The table lists outward shift of the neighbours and maximum shift of a host atom for 10 point defects in crystals that contain gallium. All values were calculated with PET-MAD-S 1.6 in UPET.

```
crystal,crystal structure,defect,mean outward shift of neighbours (Å),max. shift of a host atom (Å)
Al5GaAs5P,Pm,"Ga-on-Al antisite (site 1 of 5), cell of 24 atoms",0.00,0.0
Sc2AlGaO6,R3,"Al-on-Ga antisite, cell of 40 atoms",-0.05,0.1
LiGaAg2,Heusler,"Ag-on-Li antisite, cell of 32 atoms",0.06,0.1
AlGa3AsN3,P3m1,"N vacancy (site 3 of 6), cell of 47 atoms",-0.05,0.1
AlGaInAs3,P3m1,"In-on-Ga antisite, cell of 24 atoms",0.12,0.1
GaBSb2,P3m1,"Ga vacancy (site 2 of 2), cell of 31 atoms",-0.31,0.3
AlGaIn2O6,Cm,"Al-on-In antisite (4-fold site), cell of 30 atoms",-0.24,0.4
Ga3In2As5,R3m,"As vacancy (site 2 of 5), cell of 29 atoms",-0.23,0.4
Al2Ga4As3P3,Cm,"P vacancy (site 1 of 3), cell of 35 atoms",-0.03,0.6
SrGa2Te4,Cccm,"Te vacancy (site 1 of 2), cell of 27 atoms",0.10,1.0
```

The In-on-Ga antisite in AlGaInAs3 has the largest outward shift of the neighbours, at 0.12 Å. The Ga vacancy in GaBSb2 has the smallest, at -0.31 Å. There is no clear link between maximum shift of a host atom and outward shift of the neighbours in these data.